### Crystals that contain indium: density, mean nearest-neighbour distance and formation energy

The table below lists the density, mean nearest-neighbour distance and formation energy of 10 crystals that contain indium, calculated with PBE in VASP. Unlike the other columns, the mean atomic mass was not calculated. It is fixed by the formula of each crystal. As is usual for PBE, the volumes are likely to be a little too large and the densities correspondingly a little too small. Bear in mind that these calculations say nothing about whether every crystal here can be synthesised. Some are known only as computed structures.

| crystal | structure | mean atomic mass (u) | density (g/cm³) | mean nearest-neighbour distance (Å) | formation energy (eV/atom) |
|---|---|---|---|---|---|
| ScGa2InN4 | Pmmm | 44.41 | 6.570 | 2.2155 | −0.2973 |
| ScIn3N4 | Pm | 55.68 | 5.887 | 2.1473 | −0.3367 |
| AlIn7N8 | P-42m | 58.92 | 6.395 | 2.1015 | −0.0658 |
| GaIn2BiO6 | R3 | 60.43 | 7.522 | 2.1008 | −1.4733 |
| In4P3N | R3m | 70.78 | 4.948 | 2.4301 | −0.0328 |
| GaIn3SbP3 | R3m | 78.61 | 4.788 | 2.5290 | −0.1820 |
| In7As3P4 | R3m | 82.31 | 4.920 | 2.6021 | −0.2292 |
| In2Ag2Se3S | C2 | 89.29 | 5.306 | 2.5752 | −0.4250 |
| AlIn5Ni2 | P2/m | 89.81 | 7.233 | 2.7601 | 0.0864 |
| InNiAu | P6_3/mmc | 123.49 | 11.896 | 2.7111 | 0.0194 |

AlIn5Ni2 has the largest mean nearest-neighbour distance in the table, at 2.7601 Å, whereas the smallest mean nearest-neighbour distance belongs to GaIn2BiO6, at 2.1008 Å. The mean nearest-neighbour distance and the mean atomic mass broadly move together. A crystal with a larger mean nearest-neighbour distance will usually have a higher mean atomic mass, though not always. ScGa2InN4 and GaIn2BiO6 go against this tendency. The mean nearest-neighbour distance is larger for ScGa2InN4 (2.2155 Å) than for GaIn2BiO6 (2.1008 Å), whereas the mean atomic mass of ScGa2InN4, 44.41 u, is lower than that of GaIn2BiO6, 60.43 u.